Computed minimum direct gaps of crystals that contain cadmium

We run rSCAN calculations in VASP on 11 crystals that contain cadmium and collect their minimum direct gaps in the table below. The structures we start from come out of an earlier relaxation with LDA, not with the method used here. The mean atomic mass in the table doesn't come from the calculations. We get it straight from the formula.

```
crystal	mean atomic mass (u)	minimum direct gap (eV)
Li6CdCl8 (Fm-3m)	29.2	4.9
MgZn3CdS5 (R3m)	49.3	2.3
Sr2CdWO6 (I4/m)	56.7	3.5
Cd2HgF6 (Immm)	59.9	2.7
Cd2HgCl6 (Immm)	70.9	2.3
BeCdTeSe (Pmm2)	82.0	1.6
CdPbS2 (R3m)	95.9	2.0
ZnCdTeSe (Pmm2)	96.1	1.1
CdPbSe2 (R3m)	119.4	1.9
CdHgTeSe (Pmm2)	129.9	0.2
CdPbTe2 (R3m)	143.7	1.7
```

- If we scan the minimum direct gap column, Li6CdCl8 comes out on top and CdHgTeSe ends up at the bottom.
- The table shows a clear tendency. Crystals whose mean atomic mass is higher mostly have a minimum direct gap that is smaller.
- Not every pair follows it. CdPbSe2 has a mean atomic mass of 119.4 u and BeCdTeSe one of 82.0 u, but the minimum direct gap of CdPbSe2 is 1.9 eV, which is larger than the 1.6 eV of BeCdTeSe.
- In the series CdPbS2 2.0 eV, CdPbSe2 1.9 eV, CdPbTe2 1.7 eV, one element moves down its group, and the minimum direct gap drops at every step.